### Overview of densities of states near the Fermi level in crystals that contain gallium

This table lists the densities of states near the Fermi level of 12 crystals that contain gallium, as calculated with PBEsol in VASP 6.6.1. Structures used here come from an earlier relaxation with PBE. The mean atomic mass is not a calculated result but follows from the formula.

| crystal | mean atomic mass (u) | DOS within 0.2 eV of the Fermi level (states/eV per atom) |
|---|---|---|
| TiGa5Co (P4/mmm) | 65.1 | 0.426 |
| Ga2CoCu (Pmn2_1) | 65.5 | 0.524 |
| Ga3Ge (P6_3/mmc) | 70.4 | 0.474 |
| BaMgGa4 (Pmmm) | 73.4 | 0.452 |
| GaSe (NiAs type) | 74.3 | 0.326 |
| Ga4Mo (Immm) | 75.0 | 0.339 |
| GaCu6Pt (P4/mmm) | 80.8 | 0.359 |
| TaGaGeC (P3m1) | 83.8 | 0.422 |
| BaSrGa4 (Pmmm) | 84.0 | 0.487 |
| HfGaNi2As (I4mm) | 88.1 | 0.600 |
| GaPd3Pb2 (R-3m) | 133.9 | 0.604 |
| GaHg2PtPb2 (R-3m) | 180.1 | 0.381 |

Density of states near the Fermi level shows no clear dependence on mean atomic mass here. A similar mean atomic mass does not imply a similar density of states near the Fermi level: BaMgGa4 and GaSe have 73.4 u and 74.3 u, but 0.452 states/eV per atom and 0.326 states/eV per atom.